The table lists 16 crystals of space group P-3m1 that contain arsenic with their density and mean nearest-neighbour distance. All values come from PET-OMat-S calculations run in UPET.

| crystal | density (g/cm³) | mean nearest-neighbour distance (Å) |
|---|---|---|
| BaCa2As2 | 3.64 | 3.067 |
| BaMg2As2 | 4.03 | 2.853 |
| SrCd2As2 | 5.80 | 2.850 |
| EuCd2As2 | 6.83 | 2.830 |
| BaSrPt2As2 | 8.32 | 2.810 |
| CaCd2As2 | 5.56 | 2.809 |
| Ag3Bi2AsS6 | 6.50 | 2.761 |
| BaSrPt2AsP | 8.15 | 2.759 |
| SrZn2As2 | 5.31 | 2.689 |
| LaAl2As2 | 4.97 | 2.677 |
| VMoAs2 | 7.81 | 2.520 |
| CoAuAs2 | 9.92 | 2.482 |
| Nb2AlAsS4 | 4.52 | 2.458 |
| CrNiAs2 | 7.19 | 2.456 |
| CoNiAs2 | 7.90 | 2.410 |
| Na3As2PH18 | 1.95 | 1.696 |

Sorting by density does not sort the mean nearest-neighbour distance. The two look unrelated in this set of crystals.